Electron affinity, band gap, ionisation energy and surface energy across films that contain aluminium

Here you will find 6 films that contain aluminium, each with its electron affinity, band gap, ionisation energy and surface energy as calculated in VASP at the PBE level.

```
crystal           crystal structure    film  electron affinity (eV)  band gap (eV)  ionisation energy (eV)  surface energy (J/m²)
AlInCu2O4(10-10)              P-3m1  13.5 Å                    4.57          0.350                   4.916                   0.31
GaAlSb2(010)                 Pmc2_1   7.6 Å                    4.00          0.717                   4.720                   0.46
AlCuS2(110)                   I-42d   7.6 Å                    3.72          1.800                   5.520                   0.49
Al2AsP(11-20)                  P3m1  11.9 Å                    3.87          1.608                   5.478                   0.69
AlN(10-10)                 P6_3/mmc  14.3 Å                    2.86          1.756                   4.613                   1.85
Sc2AlN3(10-10)                P-3m1  13.4 Å                    3.04          0.876                   3.912                   2.90
```

A larger electron affinity tends to come with a smaller band gap in this table. AlCuS2(110) does not fit this tendency. Its electron affinity is larger than that of AlN(10-10) (3.72 eV against 2.86 eV), yet its band gap is larger (1.800 eV against 1.756 eV).